# Crystals that contain antimony: computed elastic constant C11, elastic constant C12 and shear modulus

For 8 crystals that contain antimony, the elastic constant C11, elastic constant C12 and shear modulus given here come from PET-OMat-S calculations run in UPET.

```
crystal	C11 (GPa)	C12 (GPa)	shear modulus (GPa)
Li3Sb (P6_3/mmc)	72	15	24
Li3Sb (Fm-3m)	43	26	23
Al2SbP (R3m)	105	36	31
Sr2SnSbP2 (P4mm)	68	38	22
AlBSbAs (R3m)	147	40	51
Y2Ni2BiSb (R3m)	155	45	55
AlB2Sb2P (I-4m2)	127	53	40
Sr2GaSbO6 (Fm-3m)	241	99	86
```

Among these crystals, the highest shear modulus belongs to Sr2GaSbO6 and the lowest shear modulus to Sr2SnSbP2. Where the shear modulus is higher, the elastic constant C11 is mostly higher too. The tendency does not hold for Li3Sb (Fm-3m) and Sr2SnSbP2. With a higher shear modulus (23 GPa against 22 GPa), Li3Sb (Fm-3m) still has a lower elastic constant C11 (43 GPa against 68 GPa).